The table gives gap between filled and empty levels and defect formation energy for 10 point defects in crystals that contain silicon, calculated with PBE in VASP.

| crystal | crystal structure | defect | gap between filled and empty levels (eV) | defect formation energy (eV) |
|---|---|---|---|---|
| ZrHfSi2O8 | I-4m2 | Zr-on-Si antisite (site 1 of 2), cell of 36 atoms | 4.663 | 1.347 |
| TiSiO4 | Cmmm | Ti-on-Si antisite, −2% biaxial strain in the (001) plane, cell of 24 atoms | 1.456 | -0.983 |
| Si3Ge2 | R3m | Si-on-Ge antisite (next to 4 Ge), cell of 40 atoms | 0.471 | 0.059 |
| Co4Si3Ge | R3 | Si-on-Co antisite (next to 6 Co, 1 Ge and 6 Si), cell of 32 atoms | 0.000 | 3.304 |
| SiGe | Cm | Ge vacancy (site 2 of 4), cell of 31 atoms | 0.000 | 2.650 |
| Mg4SiGe | P4/mmm | Ge-on-Si antisite, cell of 24 atoms | 0.077 | -0.348 |
| Zr2SiGeO8 | I-4 | Si interstitial, cell of 25 atoms | 1.259 | 4.595 |
| RbAlSiO4 | P6_3 | Si vacancy, cell of 41 atoms | 0.000 | 15.751 |
| Si3GeO8 | C2 | Ge-on-Si antisite (site 1 of 2), cell of 24 atoms | 4.280 | 3.626 |
| SiGeO4 | C222_1 | Ge-on-Si antisite, cell of 24 atoms | 3.879 | 3.532 |

The Si vacancy in RbAlSiO4 has the highest defect formation energy in the table, at 15.751 eV, and the Ti-on-Si antisite in TiSiO4 the lowest, at -0.983 eV. The gap between filled and empty levels and the defect formation energy appear unrelated across this table.